**On the distance to the site's neighbours, substitution energy and maximum gap near the Fermi level of gallium-doped crystals**

The table below lists the distance to the site's neighbours, substitution energy and maximum gap near the Fermi level of 9 gallium-doped crystals. All values were calculated with PBE in VASP 6.6.1.

| crystal | crystal structure | defect | mean distance to neighbours (Å) | substitution energy (eV) | max. gap near the Fermi level (eV) |
|---|---|---|---|---|---|
| HgSO4 | – | Ga-doped, sheet, cell of 24 atoms | 1.869 | -2.5 | 1.40 |
| Mg2Zn5O7 | R3m | Ga-doped, cell of 42 atoms | 1.920 | 0.0 | 0.58 |
| Mg2Zn3O5 | Cm | Ga-doped, cell of 30 atoms | 1.913 | 0.0 | 1.43 |
| MgZnO2 | Ama2 | Ga-doped, cell of 32 atoms | 1.914 | 0.1 | 1.72 |
| Si3Ge | R-3m | Ga-doped, cell of 32 atoms | 2.406 | 0.5 | 0.38 |
| CdI2 | – | Ga-doped, sheet, cell of 36 atoms | 3.022 | 0.9 | 1.17 |
| SiGeO4 | P-42_1m | Ga-doped, cell of 24 atoms | 1.959 | 1.0 | 2.81 |
| Si | I-43m | Ga-doped, cell of 46 atoms | 2.443 | 1.2 | 1.16 |
| SiC | zinc blende | Ga-doped, cell of 32 atoms | 2.015 | 2.5 | 1.39 |

The substitution energy broadly follows the distance to the site's neighbours. Compare Ga-doped CdI2 with Ga-doped SiC. The distance to the site's neighbours is 3.022 Å for Ga-doped CdI2 and 2.015 Å for Ga-doped SiC. The substitution energy, however, is 0.9 eV for Ga-doped CdI2 and 2.5 eV for Ga-doped SiC, so it is lower for Ga-doped CdI2. The comparison of Ga-doped Si3Ge and Ga-doped SiGeO4 likewise runs against the tendency. Ga-doped Si3Ge has a distance to the site's neighbours of 2.406 Å, which is larger than the 1.959 Å of Ga-doped SiGeO4. Its substitution energy of 0.5 eV is nevertheless lower than the 1.0 eV of Ga-doped SiGeO4. The defects are taken as neutral. Any atom added or removed is exchanged with its pure element.